**Calculated band gap and effective hole mass for crystals that contain aluminium**

The table below lists the band gap and effective hole mass of 17 crystals that contain aluminium, calculated with PW91 in FLEUR MaX-R8.1. Before these calculations, the structures had been relaxed with PBEsol. Unlike the other columns, the mean atomic mass was not calculated but taken from the formula.

```
crystal	structure	band gap (eV)	hole mass (mₑ)	mean atomic mass (u)
LaLuAl2O6	R32	4.9	0.94	46.4
ScAlO3	R3c	4.7	1.11	24.0
AlN	wurtzite	4.2	0.67	20.5
Al2GaBN4	Pm	3.7	0.69	23.8
LaYAl2O6	Fm-3m	3.2	0.80	37.8
LuYAl2O6	Fm-3m	3.0	0.74	41.4
YAlO3	cubic perovskite	2.9	0.74	32.8
GaAlN2	P-4m2	2.9	0.52	31.2
LuTa2AlO8	Immm	2.6	1.31	57.7
YScAl2O6	Fm-3m	1.8	0.68	28.4
MgAl2C2	P-3m1	1.8	0.62	20.5
Al2AsP	P-4m2	1.5	0.30	40.0
Al3As2P	P3m1	1.4	0.28	43.6
AlSb	zinc blende	1.2	0.18	74.4
AlGa2As3	I-4m2	0.8	0.13	65.2
YAlN2	P4/mmm	0.5	0.24	36.0
InAlSb2	P3m1	0.4	0.09	96.3
```

- Looking down the columns, the crystals with the larger effective hole mass usually also have the larger band gap.
- This does not hold for LuTa2AlO8 and AlN. Although LuTa2AlO8 has a larger effective hole mass, 1.31 mₑ against 0.67 mₑ, its band gap of 2.6 eV is smaller than the 4.2 eV of AlN.
- Of YScAl2O6 and GaAlN2, YScAl2O6 has the larger effective hole mass, 0.68 mₑ to 0.52 mₑ, and still its band gap (1.8 eV) is smaller than that of GaAlN2 (2.9 eV). So this pair breaks the tendency too.
- On average, the effective hole mass is 0.90 mₑ for the 7 crystals that contain oxygen and 0.37 mₑ for the remaining ones.

Keep in mind that these calculations say nothing about whether each crystal can actually be made. Some of them are known only on paper.